For 6 crystals of space group Cmmm that contain oxygen, the band gap, lattice parameter c and density were calculated with rev-vdW-DF2 using VASP. The results are collected in the following table. The mean atomic mass listed in the table is not a calculated result. It follows directly from the chemical formula.

```
crystal,mean atomic mass (u),band gap (eV),c (Å),density (g/cm³)
W2O5,63.95,0.00,3.81,8.136
NbBO4,27.95,0.89,3.59,4.877
PdWO4,59.04,0.00,2.99,7.744
NbWO4,56.79,0.00,2.80,8.098
VBO4,20.96,0.17,2.55,4.169
SiCO4,17.35,2.10,2.44,3.800
```

The lattice parameter c ranges from 2.44 Å for SiCO4 to 3.81 Å for W2O5. A higher mean atomic mass generally goes together with a larger lattice parameter c in this table. The tendency does not hold for PdWO4 and NbBO4. Although the mean atomic mass of PdWO4 is higher (59.04 u, compared with 27.95 u), its lattice parameter c of 2.99 Å is smaller than the 3.59 Å of NbBO4.